This report covers 8 crystals that contain manganese. Their net spin moment per atom, volume per atom and formation energy were obtained from PBE+U calculations carried out with VASP 6.6.1. The mean atomic mass in the table is not a result of the calculations but follows directly from the formula.

```
crystal      structure  net moment per atom (μB)  mean atomic mass (u)  volume per atom (Å³)  formation energy (eV/atom)
La4MnO7         P6_3mc                      0.00                    60                 16.25                      -3.396
MnAg2SnO4           Pc                      0.00                    57                 16.23                      -1.281
Ba2Mn2O5          Ima2                      0.89                    52                 15.51                      -2.492
Mn2BiAsO6       Cmc2_1                      0.00                    49                 14.23                      -1.894
Mn5In3O14         P31m                      0.73                    38                 14.02                      -1.467
Mn3RhO6         P2_1/c                      1.20                    36                 10.75                      -1.731
MnFe8Co3O16      P-4m2                      0.93                    33                 11.14                      -1.682
Na4MnF7          I-4m2                      0.00                    23                 15.46                      -2.865
```

If you compare two crystals from the table, the one with the larger volume per atom usually has the smaller net spin moment per atom. An example that breaks the trend is Ba2Mn2O5, which has a larger volume per atom than Mn2BiAsO6 (15.51 Å³ and 14.23 Å³) but a net spin moment per atom that is larger (0.89 μB and 0.00 μB).

These results do not establish that all of the crystals can be made. Some of them have so far existed only on paper.